Crystals that contain nitrogen: density of states near the Fermi level and basal-plane phonon-limited resistivity at 300 K

The table below lists the density of states near the Fermi level and basal-plane phonon-limited resistivity at 300 K of 9 crystals that contain nitrogen. All values were calculated with r2SCAN in the unnamed plane-wave code.

```
crystal   structure  DOS within 0.2 eV of the Fermi level (states/eV per atom)  basal-plane phonon-limited resistivity at 300 K (μΩ cm)
Hf4CN3       I4/mmm                                                        0.2                                                       11
ZrHf3N4      I4/mmm                                                        0.3                                                       16
TiW2CN2       P-6m2                                                        0.2                                                       19
InCd2N         R-3m                                                        0.4                                                       36
HfNbN          P3m1                                                        0.2                                                       40
TiNb4CN4       P3m1                                                        0.5                                                       41
Zr4CN2       I4/mmm                                                        0.5                                                       44
Nb4CN2        I-4m2                                                        0.5                                                       44
NbVN2          P3m1                                                        0.5                                                       90
```

As a rule, crystals with a higher basal-plane phonon-limited resistivity at 300 K also have a higher density of states near the Fermi level, though the rule does not hold in every case. One exception is given by HfNbN and ZrHf3N4, with values of basal-plane phonon-limited resistivity at 300 K of 40 μΩ cm and 16 μΩ cm and values of density of states near the Fermi level of 0.2 states/eV per atom and 0.3 states/eV per atom. Here the crystal with the higher basal-plane phonon-limited resistivity at 300 K, HfNbN, has the lower density of states near the Fermi level. The 4 crystals that contain niobium have a mean basal-plane phonon-limited resistivity at 300 K of 54 μΩ cm, while the rest have a mean of 25 μΩ cm.